## Table of density and volume per atom for crystals of space group P1

For 13 crystals of space group P1 we give the density and volume per atom. All values were computed with PBEsol using the unnamed plane-wave code.

```
crystal     density (g/cm³)  volume per atom (Å³)
Y2Hf3O9                 8.4                  12.1
Ge8S7                   4.4                  20.4
Ca5EuH9Br3              3.8                  14.8
Zn5Ru4Sn7               8.7                  18.7
Al2Cu                   4.1                  15.8
Ga8N7                   6.0                  12.1
NaI                     3.7                  33.9
Ba3SbP                  4.2                  44.3
As2Se                   5.8                  21.8
Hf2Si3                  8.0                  18.4
SiC3                    3.3                   8.2
NiSi                    6.3                  11.5
LaF2                    5.2                  19.0
```

No consistent trend connects the density with the volume per atom in the table. Density in g/cm³ is 1.6605 times the ratio of the mean atomic mass, in u, to the volume per atom, in Å³. At 8.7 g/cm³, the density of Zn5Ru4Sn7 is the highest in the table. That of SiC3, 3.3 g/cm³, is the lowest.